### Electron affinity, band gap, mean nearest-neighbour distance and surface energy for a set of films that contain fluorine

The following values of electron affinity, band gap, mean nearest-neighbour distance and surface energy were calculated for 7 films that contain fluorine with PBEsol+D3(BJ), using SIESTA.

| crystal | crystal structure | film | electron affinity (eV) | band gap (eV) | mean nearest-neighbour distance (Å) | surface energy (J/m²) |
|---|---|---|---|---|---|---|
| LuOF(0001) | R-3m | 12.4 Å | 1.8 | 4.64 | 2.2450 | 1.58 |
| LaOF(0001) | R-3m | 6.7 Å | 0.9 | 4.70 | 2.4139 | 1.29 |
| LaAgF4(11-20) | R-3m | 8.3 Å | 2.4 | 2.62 | 2.3317 | 0.76 |
| SrF2(111) | fluorite | 13.3 Å | 0.6 | 6.82 | 2.4695 | 0.70 |
| ZnHgF4(100) | Cmmm | 14.0 Å | 6.0 | 1.82 | 2.0717 | 0.65 |
| RbLaF4(11-20) | R-3m | 4.2 Å | 0.6 | 6.41 | 2.3541 | 0.58 |
| KSbF6(001) | Fm-3m | 4.5 Å | 4.2 | 4.89 | 2.0087 | 0.15 |

The band gap ranges from 1.82 eV for ZnHgF4(100) to 6.82 eV for SrF2(111). The electron affinity is mostly smaller where the band gap is larger, though not in every case. The tendency does not hold for KSbF6(001) and LuOF(0001). The band gap of KSbF6(001) is larger, 4.89 eV against 4.64 eV, but its electron affinity, 4.2 eV, is larger than that of LuOF(0001), 1.8 eV.